For 14 point defects in crystals that contain fluorine, the distance to the site's neighbours and substitution energy shown below come from calculations with PET-OMat-S, run in UPET 0.3.1.

| crystal | crystal structure | defect | mean distance to neighbours (Å) | substitution energy (eV) |
|---|---|---|---|---|
| KAlF4 | I-4m2 | Sr-doped, cell of 48 atoms | 2.617 | -1.23 |
| KAgGeF6 | F-43m | Al-doped, cell of 36 atoms | 1.853 | -2.94 |
| BaCaF4 | R-3m | Na-doped, cell of 24 atoms | 2.637 | 5.99 |
| PaNa3F8 | I4/mmm | Ba-doped, cell of 24 atoms | 2.618 | -1.50 |
| K2NaAlF6 | Fm-3m | Hg-doped, cell of 40 atoms | 2.213 | 10.50 |
| KNaMg2F6 | P4/mmm | Cs-doped, cell of 40 atoms | 2.957 | 0.69 |
| RbZnF3 | cubic perovskite | Cd-doped, cell of 40 atoms | 2.234 | 0.49 |
| AlF3 | ReO3 type | Ti-doped, cell of 32 atoms | 1.954 | 1.32 |
| CdSnF6 | R-3 | Sb-doped, cell of 32 atoms | 1.982 | 1.31 |
| Sr3AlO4F | I4/mcm | K-doped, cell of 36 atoms | 2.986 | 3.01 |
| SrF2 | fluorite | In-doped, cell of 24 atoms | 2.502 | 5.98 |
| SrMgF4 | Cmc2_1 | Na-doped, cell of 24 atoms | 2.246 | 5.71 |
| YAgF4 | R-3m | Hf-doped, cell of 24 atoms | 2.154 | 2.40 |
| NaF | rock salt | K-doped, cell of 32 atoms | 2.513 | 0.45 |

In this table, distance to the site's neighbours and substitution energy show no clear relation to each other. In these figures, the defects carry no charge, and atoms are exchanged with the pure elements.